### Crystals of space group Pm that contain silver: lattice parameter a and lattice parameter b

For 7 crystals of space group Pm that contain silver, the table gives the lattice parameter a and lattice parameter b as calculated with PBE+D3(BJ) in CP2K 2026.2.

```
crystal,a (Å),b (Å)
CuAg5Sb2,5.21,4.737
CuAg5Sn2,5.10,4.728
CuAg5Bi2,5.49,4.713
In2CuAg5,5.02,4.690
CuAg5Ge2,4.93,4.584
InCu2Ag,4.80,4.440
Cu2AgSn,4.93,4.411
```

Crystals with a larger lattice parameter a mostly have a larger lattice parameter b as well. One departure is seen for CuAg5Bi2, whose lattice parameter a of 5.49 Å is larger than the 5.21 Å of CuAg5Sb2, while its lattice parameter b of 4.713 Å is smaller than the 4.737 Å of CuAg5Sb2. The lattice parameter a ranges from 4.80 Å for InCu2Ag to 5.49 Å for CuAg5Bi2.